Here we compare 6 films that contain cobalt. For each one the table gives the net spin moment per atom and density of states near the Fermi level. The values come from RPBE calculations in VASP 6.6.1. PBE provides the relaxed structures. The calculations here start from them.

| crystal | crystal structure | film | net moment per atom (μB) | DOS within 0.2 eV of the Fermi level (states/eV per atom) |
|---|---|---|---|---|
| CoRh(11-20) | WC type | 8.0 Å | 1.4 | 1.3 |
| Co2Rh(10-10) | CdI2 type | 11.3 Å | 1.4 | 1.3 |
| Co2PdPt(110) | Pmmm | 8.7 Å | 1.2 | 1.3 |
| CoAg(11-20) | WC type | 5.4 Å | 0.9 | 1.2 |
| CoCu2(001) | I4/mmm | 11.2 Å | 0.6 | 0.9 |
| SrCo2As2(101) | I4/mmm | 11.3 Å | 0.0 | 0.8 |

As a rule, a higher density of states near the Fermi level comes with a larger net spin moment per atom. The rule is a tendency, not a law.